Calculations with PBE in VASP were carried out for 8 crystals that contain indium. The table lists the resulting density and minimum direct gap.

```
crystal,structure,density (g/cm³),minimum direct gap (eV)
LuGa2InO6,R3,7.4,2.36
In2Cd3SiO8,Cm,6.2,0.73
Sc4In3N7,R3m,6.1,1.40
Ti2InAgO6,I-42m,6.0,1.38
Mg2In2O5,C2/m,5.4,1.75
Al2GaInN4,I-4,5.1,1.95
YSc2AlIn2N6,Cm,4.8,1.84
In5AsP4,I-4,4.7,0.24
```

The minimum direct gap and the density appeared unrelated for this set. The density ranged from 4.7 g/cm³ for In5AsP4 to 7.4 g/cm³ for LuGa2InO6.